**Table of formation energy and net spin moment per atom for crystals of space group Fmm2**

In the table, 9 crystals of space group Fmm2 are listed together with their formation energy and net spin moment per atom, obtained from PBE calculations performed in VASP. Unlike the other columns, the mean atomic mass is obtained directly from the composition.

| crystal | mean atomic mass (u) | formation energy (eV/atom) | net moment per atom (μB) |
|---|---|---|---|
| Co3Ni2CuRh2 | 70 | 0.079 | 1.04 |
| Cr6Al8In8Ir7 | 96 | −0.151 | 0.00 |
| CoNi2Cu3Rh2 | 72 | 0.086 | 0.46 |
| VCo2MoSi2 | 53 | −0.156 | 0.03 |
| Zr2Ti2Fe4Ge7 | 67 | −0.493 | 0.15 |
| Sr3Co4Sb4 | 90 | −0.423 | 0.00 |
| NiAu2Pd2Pt3 | 156 | 0.044 | 0.20 |
| La6Cr6P17 | 58 | −0.678 | 0.00 |
| Nb4Mn4As7 | 74 | −0.285 | 0.19 |

Separating the 3 crystals that contain nickel from the others gives mean net spin moments per atom of 0.57 μB and 0.06 μB, respectively. When the crystals are compared in pairs, the one with the larger net spin moment per atom usually also has the higher formation energy. Compare Zr2Ti2Fe4Ge7 and Cr6Al8In8Ir7: the net spin moment per atom is larger for Zr2Ti2Fe4Ge7 (0.15 μB against 0.00 μB), whereas the formation energy of Zr2Ti2Fe4Ge7 is lower (−0.493 eV/atom against −0.151 eV/atom). This does not follow the tendency.